Table of band gaps: crystals of three elements

Values: band gaps of 11 crystals of three elements, obtained from HSE06@PBE calculations run in GPAW. The crystal structures were relaxed beforehand with r2SCAN+D3(BJ). The mean atomic mass is not a calculated result but follows from the formula.

| crystal | structure | mean atomic mass (u) | band gap (eV) |
|---|---|---|---|
| Bi3SbTe6 | Pm | 151 | 0.69 |
| W4Te3Se5 | Cm | 126 | 1.28 |
| In2TeSe | C2/m | 109 | 1.09 |
| Ga3InS4 | P3m1 | 57 | 2.18 |
| Ga2InSe3 | Cm | 82 | 1.32 |
| GaTlS2 | P3m1 | 85 | 1.12 |
| Mo4Se5S3 | Cm | 73 | 1.35 |
| SiSeS | Pccm | 46 | 2.81 |
| BiSb3S6 | Cm | 77 | 1.66 |
| MoSeS | P3m1 | 69 | 0.88 |
| B2PN | Amm2 | 17 | 1.81 |

- In most pairs of crystals, the one with the higher mean atomic mass has the smaller band gap.
- Compare W4Te3Se5 and MoSeS: the mean atomic mass is 126 u against 69 u, so higher for W4Te3Se5, but the band gap of W4Te3Se5, 1.28 eV, is larger than the 0.88 eV of MoSeS.
- The band gap ranges from 0.69 eV for Bi3SbTe6 to 2.81 eV for SiSeS.